This table covers 7 films that contain nickel. For each it gives work function and maximum atomic spin moment, as calculated with PBE using VASP.

| crystal | crystal structure | film | work function (eV) | max. spin moment of an atom (μB) |
|---|---|---|---|---|
| Ni2CuPt(110) | – | 8 Å, Cu at the surface | 4.6 | 0.7 |
| Co2Ni3Cu2(11-20) | R3m | 3.7 Å | 4.4 | 1.9 |
| Al2CoNi(110) | P4/mmm | 6.1 Å | 4.8 | 0.3 |
| NiPt2Mo(100) | – | 9 Å, Ni at the surface | 4.8 | 0.0 |
| NiPt(10-10) | R-3m | 3.9 Å | 5.2 | 1.0 |
| CoNi2(11-20) | – | 8 Å, Co at the surface | 4.3 | 1.9 |
| FeNiCu3(001) | – | 11 Å, Fe at the surface | 4.0 | 2.9 |

At 2.9 μB, the maximum atomic spin moment of FeNiCu3(001) is the largest here. The maximum atomic spin moment of NiPt2Mo(100), 0.0 μB, is the smallest. A larger work function goes with a smaller maximum atomic spin moment in most cases here. NiPt(10-10) and Al2CoNi(110) go against this. The work function of NiPt(10-10) is larger, 5.2 eV against 4.8 eV. Yet its maximum atomic spin moment is larger, 1.0 μB against 0.3 μB.